**Calculated maximum shift of a host atom and defect formation energy for point defects in crystals that contain potassium**

For 11 point defects in crystals that contain potassium we now have maximum shift of a host atom and defect formation energy, calculated at the PET-OMat-S+D3(BJ) level in UPET. They are all in the table.

```
crystal,crystal structure,defect,max. shift of a host atom (Å),defect formation energy (eV)
KLuF4,R-3m,"K-on-Lu antisite, cell of 24 atoms",0.365,12.330
KGa3,I-4m2,"Ga vacancy (4-fold site), cell of 23 atoms",0.564,0.706
K4Br3Cl,Im-3m,"K interstitial, cell of 33 atoms",0.954,1.456
KNaCl2,P4/mmm,"Cl vacancy (next to 4 K and 2 Na), cell of 31 atoms",0.232,4.565
Rb3K3Au2O2,P-4m2,"K-on-Rb antisite (site 1 of 2), cell of 30 atoms",0.272,-0.105
KCd4P3,R-3m,"P-on-Cd antisite (3-fold site), −3% biaxial strain in the (0001) plane, cell of 32 atoms",0.254,1.107
K3NaS2O8,P-3m1,"S vacancy, cell of 27 atoms",0.355,13.945
K2TaNbO6,Fm-3m,"Ta vacancy, cell of 39 atoms",0.112,17.571
KLaZnH6,P3m1,"H vacancy (site 2 of 2), cell of 53 atoms",0.219,0.922
KAuS,Cmcm,"Au interstitial, cell of 25 atoms",0.612,1.727
K2BrCl,P4/mmm,"Li interstitial, cell of 33 atoms",0.481,0.446
```

We see no clear connection between defect formation energy and maximum shift of a host atom for these crystals. The Ta vacancy in K2TaNbO6 comes out with the highest defect formation energy, 17.571 eV. The lowest defect formation energy belongs to the K-on-Rb antisite in Rb3K3Au2O2, at -0.105 eV. Splitting the table: the 3 crystals that contain oxygen average 10.470 eV in defect formation energy, the rest 2.907 eV.

We treat the defects as neutral and give their energies for exchange of atoms with the pure elements.